### Effective electron mass and lattice parameter a computed for a set of crystals of space group Fm-3m that contain chlorine

Below are calculated effective electron mass and lattice parameter a for 9 crystals of space group Fm-3m that contain chlorine. The method throughout is PBE, and the code is the unnamed code. No calculation is needed for the mean atomic mass: it follows from the chemical formula.

| crystal | electron mass (mₑ) | a (Å) | mean atomic mass (u) |
|---|---|---|---|
| Na2SnCl6 | 0.461 | 10.0057 | 42 |
| CsTlCl3 | 0.328 | 11.3393 | 89 |
| K2AlAgCl6 | 0.317 | 10.1474 | 43 |
| Cs2SnCl6 | 0.684 | 10.7599 | 66 |
| Cs2AlCuCl6 | 0.297 | 10.1023 | 57 |
| Cs2InTlCl6 | 0.404 | 11.2586 | 80 |
| Rb2SnCl6 | 0.580 | 10.4456 | 56 |
| Tl2SnCl6 | 0.550 | 10.2755 | 82 |
| CsInCl3 | 0.348 | 11.1711 | 71 |

We see no clear connection between the effective electron mass and the lattice parameter a in these crystals. For the 4 entries that contain tin, the mean effective electron mass comes to 0.569 mₑ. For all other entries it is 0.339 mₑ.